# Crystals of space group P3m1, isotopically pure lattice thermal conductivity at 300 K, maximum zone-centre phonon frequency without LO shift and minimum optical phonon frequency

Table of isotopically pure lattice thermal conductivity at 300 K, maximum zone-centre phonon frequency without LO shift and minimum optical phonon frequency for 9 crystals of space group P3m1. The calculations were done in UPET with PET-OMat-S.

```
crystal,"lattice thermal conductivity at 300 K, single isotopes (W/(m K))","max. phonon at Γ, no LO shift (cm⁻¹)",min. optical phonon at Γ (cm⁻¹)
Mg2ZnCdO4,21.11,604.33,59.8
Al3SbP2,24.36,416.95,58.0
MgZn3S4,15.51,379.68,54.0
MgZn3Se4,10.82,307.36,40.5
Ga6SbP5,16.86,361.97,37.9
Zn5CdSe2S4,7.52,322.56,32.3
ZnCd3Se4,4.35,207.91,30.6
In6SbP5,8.67,312.11,27.4
Al3Ga2InSb6,12.05,307.05,26.0
```

On the whole, crystals with a higher maximum zone-centre phonon frequency without LO shift also have a higher minimum optical phonon frequency, though not every pair follows this. Not every pair follows it. For Zn5CdSe2S4 the maximum zone-centre phonon frequency without LO shift is 322.56 cm⁻¹ and for MgZn3Se4 it is 307.36 cm⁻¹, but the minimum optical phonon frequency of Zn5CdSe2S4 (32.3 cm⁻¹) is lower than that of MgZn3Se4 (40.5 cm⁻¹). Splitting the table: the 3 crystals that contain magnesium average 51.4 cm⁻¹ in minimum optical phonon frequency, the rest 35.4 cm⁻¹. The minimum optical phonon frequency runs from 26.0 cm⁻¹ for Al3Ga2InSb6 up to 59.8 cm⁻¹ for Mg2ZnCdO4. For MgZn3Se4 and Al3Ga2InSb6 the maximum zone-centre phonon frequency without LO shift is close, 307.36 cm⁻¹ against 307.05 cm⁻¹. The minimum optical phonon frequency is not: 40.5 cm⁻¹ against 26.0 cm⁻¹.